The table lists the density of states near the Fermi level and defect formation energy of 6 point defects in crystals that contain arsenic, calculated at the r2SCAN level with GPAW.

| crystal | crystal structure | defect | DOS within 0.4 eV of the Fermi level (states/eV per atom) | defect formation energy (eV) |
|---|---|---|---|---|
| YCuAs2 | P4/nmm | As interstitial, cell of 33 atoms | 0.286 | 3.22 |
| Ti4As3 | I-43d | Ti-on-As antisite, cell of 28 atoms | 0.761 | 5.34 |
| Ag3As | P6_3/mmc | As interstitial, cell of 25 atoms | 0.294 | 1.51 |
| Hf2AsP | P6_3/mmc | As vacancy, cell of 31 atoms | 0.320 | 4.06 |
| In3AsPN | P3m1 | N vacancy, cell of 23 atoms | 0.175 | 0.18 |
| Ag3AsS4 | P-43m | Ag interstitial, cell of 33 atoms | 0.101 | 0.80 |

The highest density of states near the Fermi level in the table, 0.761 states/eV per atom, belongs to the Ti-on-As antisite in Ti4As3, and the lowest, 0.101 states/eV per atom, to the Ag interstitial in Ag3AsS4. The defect formation energy generally follows the density of states near the Fermi level, being higher in crystals whose density of states near the Fermi level is higher. A counterexample is given by the As interstitial in Ag3As and the As interstitial in YCuAs2. With a density of states near the Fermi level of 0.294 states/eV per atom, the As interstitial in Ag3As exceeds the As interstitial in YCuAs2 (0.286 states/eV per atom) in this respect, but its defect formation energy, 1.51 eV, is lower than the 3.22 eV found for the As interstitial in YCuAs2. Only neutral defects are treated, and the energies are referenced to the pure elements as the source and sink of exchanged atoms.